## Films with (110) faces and their calculated electron affinity, mean nearest-neighbour distance, band gap and ionisation energy

The table below lists the electron affinity, mean nearest-neighbour distance, band gap and ionisation energy of 10 films with (110) faces, as calculated with PBEsol in VASP.

```
crystal,crystal structure,film,electron affinity (eV),mean nearest-neighbour distance (Å),band gap (eV),ionisation energy (eV)
AlN(110),zinc blende,12.4 Å,3.01,1.859,2.71,5.7
AlP(110),zinc blende,9.7 Å,4.81,2.343,0.91,5.7
TiSnS4(110),Imma,12.5 Å,5.57,2.394,0.44,6.0
InAgS2(110),I-42d,6.2 Å,4.33,2.426,1.51,5.8
TiSnSe4(110),Imma,7.8 Å,5.47,2.514,0.24,5.7
InP(110),zinc blende,6.2 Å,4.67,2.529,0.53,5.2
YInP2(110),–,"8 Å, Y at the surface",3.94,2.613,0.51,4.5
In5Sb3As2(110),–,"12 Å, As at the surface",4.20,2.730,0.44,4.6
InSb(110),–,"9 Å, Sb at the surface",3.86,2.811,0.69,4.5
In5Bi2Sb3(110),–,"12 Å, Bi at the surface",3.72,2.823,0.46,4.2
```

Looking at the ionisation energy column, TiSnS4(110) stands at the top with 6.0 eV, whereas In5Bi2Sb3(110), at 4.2 eV, has the lowest ionisation energy of the table. In general, a higher ionisation energy goes along with a smaller mean nearest-neighbour distance in these crystals, with some exceptions. The comparison between TiSnS4(110) and AlN(110) departs from this pattern, since TiSnS4(110) has the higher ionisation energy, 6.0 eV against 5.7 eV, while its mean nearest-neighbour distance is larger, 2.394 Å against 1.859 Å. For the 3 entries that contain antimony, the ionisation energy averages 4.4 eV, compared with 5.5 eV for all other entries.